# Computed effective hole mass, band gap and effective electron mass of selected single layers

This section collects effective hole mass, band gap and effective electron mass for 9 single layers. All values are my own LDA results from GPAW 26.7.0. Before these calculations, I relaxed all structures with r2SCAN.

```
crystal     hole mass (mₑ)  band gap (eV)  electron mass (mₑ)
CdBr2                0.863          3.271                0.56
CdI2                 1.039          2.514                0.68
WMoSe2S2             0.502          1.556                0.40
Mo2TeSe2S            0.632          1.344                0.48
Mo4Te3Se4S           0.666          1.237                0.63
VReSe4               2.325          0.950                0.63
GeSn2Se3S3           0.471          0.670                0.32
VReTe4               1.275          0.600                0.89
ZrSn2Se3S3           0.209          0.316                0.39
```

VReTe4 has the largest effective electron mass in the table, at 0.89 mₑ, and GeSn2Se3S3 the smallest, at 0.32 mₑ. I see a general tendency for effective hole mass and effective electron mass to increase together.

VReSe4 and CdI2 go against this: VReSe4 has the larger effective hole mass of the two (2.325 mₑ against 1.039 mₑ), yet its effective electron mass is smaller (0.63 mₑ against 0.68 mₑ). I find a mean effective electron mass of 0.44 mₑ for the 5 crystals that contain sulfur and of 0.69 mₑ for the remainder.